We calculated the surface energy, mean nearest-neighbour distance and density of states near the Fermi level of 10 films that contain aluminium with PBE, using VASP. The results are listed below.

\begin{tabular}{lrrrrr}
\hline
crystal & crystal structure & film & surface energy (J/m²) & mean nearest-neighbour distance (Å) & DOS within 0.2 eV of the Fermi level (states/eV per atom) \\
\hline
AlFe(110) & CsCl type & 16.3 Å & 1.9 & 2.4713 & 1.036 \\
AlCoCu(100) & I4mm & 7.2 Å & 2.1 & 2.4443 & 0.980 \\
ZrAlNi(10-10) & P-62m & 6.0 Å & 2.1 & 2.5442 & 0.944 \\
Al3CoNiAg(11-20) & P3m1 & 4.2 Å & 1.3 & 2.4849 & 0.825 \\
AlNi(001) & Pmmn & 15.3 Å & 1.2 & 2.4516 & 0.582 \\
AlNiCu(100) & Imm2 & 6.8 Å & 1.8 & 2.4718 & 0.576 \\
Al2Ni(010) & P2\_1/m & 4.2 Å & 1.4 & 2.5009 & 0.545 \\
Al6Co(010) & Immm & 9.4 Å & 1.2 & 2.5894 & 0.511 \\
Al4CuPt(110) & Cmme & 6.7 Å & 1.1 & 2.5126 & 0.474 \\
Al2CuAg(11-20) & R3m & 7.2 Å & 1.0 & 2.5858 & 0.331 \\
\hline
\end{tabular}

The density of states near the Fermi level ranges from 0.331 states/eV per atom for Al2CuAg(11-20) to 1.036 states/eV per atom for AlFe(110). There is a tendency for the density of states near the Fermi level to be higher when the surface energy is higher. AlNiCu(100) and Al3CoNiAg(11-20) run counter to this tendency. The surface energy of AlNiCu(100) (1.8 J/m²) exceeds that of Al3CoNiAg(11-20) (1.3 J/m²), whereas the density of states near the Fermi level of AlNiCu(100) (0.576 states/eV per atom) is lower than that of Al3CoNiAg(11-20) (0.825 states/eV per atom).